**Computed ionisation energy, electron affinity and band gap, films with (11-20) faces**

I ran SCAN calculations in VASP for 7 films with (11-20) faces and collected their ionisation energy, electron affinity and band gap in the table below. Before these calculations I had relaxed all crystal structures with r2SCAN.

| crystal | crystal structure | film | ionisation energy (eV) | electron affinity (eV) | band gap (eV) |
|---|---|---|---|---|---|
| Cs2O(11-20) | R-3m | 10.3 Å | 2.190 | 1.130 | 1.1 |
| Ge(11-20) | P6_3/mmc | 8.0 Å, H-capped | 4.754 | 3.143 | 1.6 |
| Na2PtC2(11-20) | P-3m1 | 9.1 Å | 3.542 | 3.285 | 0.3 |
| BaAgAs(11-20) | P6_3/mmc | 11.4 Å | 3.518 | 3.330 | 0.2 |
| CdPb4Te4S(11-20) | R3m | 8.8 Å | 4.965 | 3.784 | 1.2 |
| CdTe(11-20) | wurtzite | 13.8 Å | 5.554 | 3.933 | 1.6 |
| In2AsP(11-20) | R3m | 6.3 Å | 5.258 | 4.471 | 0.8 |

Of all entries, In2AsP(11-20) comes out with the largest electron affinity (4.471 eV). The smallest electron affinity is that of Cs2O(11-20), at 1.130 eV. Sorting by ionisation energy roughly sorts by electron affinity too, since higher ionisation energies tend to come with larger electron affinities. An exception is Ge(11-20): its ionisation energy is higher than that of BaAgAs(11-20) (4.754 eV against 3.518 eV), yet its electron affinity is smaller (3.143 eV against 3.330 eV).